## Defect formation energy and maximum shift of a host atom for a set of niobium vacancies

For 12 niobium vacancies, we calculated the defect formation energy and maximum shift of a host atom using PET-OMAD-S as implemented in UPET, and the results are collected here.

| crystal | crystal structure | defect | defect formation energy (eV) | max. shift of a host atom (Å) |
|---|---|---|---|---|
| TaNb3VN5 | P3m1 | Nb vacancy (site 3 of 3), cell of 39 atoms | 3.0 | 0.13 |
| Nb5Si3 | P6_3/mcm | Nb vacancy (15-fold site), cell of 31 atoms | 3.1 | 0.12 |
| NbWS4 | – | Nb vacancy, sheet, cell of 35 atoms | 7.3 | 0.11 |
| TiNbRu2 | Heusler | Nb vacancy, cell of 31 atoms | 1.1 | 0.11 |
| TaNbN2 | Pmm2 | Nb vacancy (site 1 of 2), cell of 23 atoms | 3.0 | 0.10 |
| Ti3NbC2 | Imm2 | Nb vacancy, cell of 23 atoms | 4.4 | 0.09 |
| HfNbC2 | Pmmn | Nb vacancy, cell of 31 atoms | 6.6 | 0.08 |
| NbAlRu2 | Heusler | Nb vacancy, cell of 31 atoms | 3.9 | 0.05 |
| NbB2 | P6/mmm | Nb vacancy, cell of 23 atoms | 2.6 | 0.04 |
| NbPd3 | I4/mmm | Nb vacancy, cell of 35 atoms | 2.5 | 0.04 |
| NbWMoSi6 | I4mm | Nb vacancy, cell of 35 atoms | 4.5 | 0.04 |
| NbW2 | I4/mmm | Nb vacancy, cell of 26 atoms | 4.1 | 0.02 |

In this set, the defect formation energy spans 1.1 eV (the Nb vacancy in TiNbRu2) to 7.3 eV (the Nb vacancy in NbWS4). Across these crystals, the defect formation energy gives little guide to the maximum shift of a host atom. The 3 crystals that contain tungsten have a mean defect formation energy of 5.3 eV, compared with 3.4 eV for the rest.